Calculated density of states near the Fermi level, substitution energy and maximum atomic spin moment of point defects in crystals that contain palladium

The table lists density of states near the Fermi level, substitution energy and maximum atomic spin moment for 6 point defects in crystals that contain palladium, all calculated with PBEsol in VASP.

```
crystal  crystal structure                      defect  DOS within 0.4 eV of the Fermi level (states/eV per atom)  substitution energy (eV)  max. spin moment of an atom (μB)
InPd5As             P4/mmm  Co-doped, cell of 28 atoms                                                       0.34                       1.6                               1.2
PdPtTe4               P2/m  Mn-doped, cell of 24 atoms                                                       0.47                       0.9                               2.7
Fe2CoPd             P4/mmm  Ga-doped, cell of 32 atoms                                                       0.83                      -1.1                               2.8
Co5Pd                  R32  Ni-doped, cell of 24 atoms                                                       0.95                      -0.1                               1.7
MnPd2                 Pnma  Cr-doped, cell of 24 atoms                                                       0.63                       0.6                               3.8
MgAuPd6             P4/mmm  Ni-doped, cell of 32 atoms                                                       0.92                       0.4                               0.5
```

The substitution energy and the density of states near the Fermi level tend to move in opposite directions: a crystal whose substitution energy is higher usually has a lower density of states near the Fermi level. Ni-doped Co5Pd runs against this: its substitution energy is higher than that of Ga-doped Fe2CoPd (-0.1 eV against -1.1 eV), yet its density of states near the Fermi level, 0.95 states/eV per atom, is higher than the 0.83 states/eV per atom of Ga-doped Fe2CoPd. Ni-doped Co5Pd shows the highest density of states near the Fermi level here (0.95 states/eV per atom), Co-doped InPd5As the lowest (0.34 states/eV per atom).